Below are 13 crystals of the Cu3Au type with their Fermi velocity and transverse speed of sound. We computed them with r2SCAN, using VASP.

<table>
<tr><th>crystal</th><th>mean Fermi velocity (×10⁵ m/s)</th><th>transverse speed of sound (km/s)</th></tr>
<tr><td>YGa3</td><td>8.0</td><td>2.54</td></tr>
<tr><td>ScGa3</td><td>7.1</td><td>2.61</td></tr>
<tr><td>LaGa3</td><td>6.4</td><td>2.35</td></tr>
<tr><td>MnCu3</td><td>6.3</td><td>2.37</td></tr>
<tr><td>ZrIr3</td><td>5.3</td><td>3.03</td></tr>
<tr><td>Fe3As</td><td>5.3</td><td>2.92</td></tr>
<tr><td>VRh3</td><td>5.1</td><td>3.90</td></tr>
<tr><td>ScPt3</td><td>4.0</td><td>2.47</td></tr>
<tr><td>AlPt3</td><td>4.0</td><td>2.44</td></tr>
<tr><td>Zr3Ga</td><td>3.6</td><td>2.87</td></tr>
<tr><td>La3Al</td><td>3.2</td><td>1.85</td></tr>
<tr><td>AuPd3</td><td>3.1</td><td>1.87</td></tr>
<tr><td>ScNi3</td><td>2.6</td><td>3.26</td></tr>
</table>

The transverse speed of sound is highest for VRh3, with 3.90 km/s, and lowest for La3Al, with 1.85 km/s. Sorted by Fermi velocity, the crystals show no clear pattern in transverse speed of sound. The series ScGa3 2.61 km/s, YGa3 2.54 km/s, LaGa3 2.35 km/s shows the transverse speed of sound decreasing steadily down the group.